## Crystals that contain aluminium: density, minimum optical phonon frequency and maximum zone-centre phonon frequency without LO shift

Calculations with MACE-MPA-0+D3(BJ), carried out in MACE, provide the density, minimum optical phonon frequency and maximum zone-centre phonon frequency without LO shift of the 10 crystals that contain aluminium listed in the table below.

```
crystal             density (g/cm³)  min. optical phonon at Γ (cm⁻¹)  max. phonon at Γ, no LO shift (cm⁻¹)
AlB5P2N4 (Amm2)               2.416                             -188                                1397.0
LuScAl2O6 (I-42m)             6.451                             -262                                 855.8
Y2AlGaO6 (R-3)                5.772                               41                                 741.5
ScAlBi2O6 (P-6m2)             7.096                               51                                 713.0
YAlCO (P6_3mc)                4.482                               97                                 677.1
Al4SbAsP2 (R3m)               3.376                               54                                 459.1
AlGa2AsP2 (P3m1)              3.992                               66                                 425.5
LaAlS3 (R-3c)                 4.375                               33                                 381.7
Al3BiAs2 (Imm2)               4.832                               68                                 344.9
Hf2AlPt2Sb (I-42d)           12.216                               89                                 288.6
```

Among these crystals, the maximum zone-centre phonon frequency without LO shift is highest for AlB5P2N4 (1397.0 cm⁻¹) and lowest for Hf2AlPt2Sb (288.6 cm⁻¹). In most cases, a higher maximum zone-centre phonon frequency without LO shift is accompanied by a lower minimum optical phonon frequency. Compared with LaAlS3, YAlCO has the higher maximum zone-centre phonon frequency without LO shift (677.1 cm⁻¹ against 381.7 cm⁻¹) and nevertheless the higher minimum optical phonon frequency (97 cm⁻¹ against 33 cm⁻¹), contrary to the tendency. By convention, imaginary phonon frequencies are reported in the table as negative numbers. Any such value signifies that the structure is unstable in this form.